For 8 crystals that contain aluminium, the formation energy, mean nearest-neighbour distance and effective hole mass were computed with PBEsol using VASP 6.6.1, and the results are given in the table.

```
crystal       structure  formation energy (eV/atom)  mean nearest-neighbour distance (Å)  hole mass (mₑ)
AlGa3InAsP4          Cm                      −0.368                                2.383           0.210
Sc2Al2GaSb5          Cm                      −0.188                                2.694           0.375
TaAlPb2O6         Fm-3m                      −2.316                                2.099           0.429
Y2Sc3Al2InN8         Pm                      −1.453                                2.215           0.490
AlIn3S6              R3                      −0.694                                2.464           0.669
LuScAl2O6        P4/mmm                      −3.098                                1.963           0.673
Y3Al5N8              Cm                      −1.383                                1.955           1.937
Al3In3WO12           R3                      −2.255                                1.921           6.087
```

As a rule, though with some exceptions, the effective hole mass is smaller for crystals whose mean nearest-neighbour distance is larger. Compared with TaAlPb2O6, AlIn3S6 has a larger mean nearest-neighbour distance (2.464 Å versus 2.099 Å) but a larger effective hole mass (0.669 mₑ versus 0.429 mₑ), contrary to the general pattern. At 2.694 Å, Sc2Al2GaSb5 has the largest mean nearest-neighbour distance in the table, and Al3In3WO12, at 1.921 Å, has the smallest.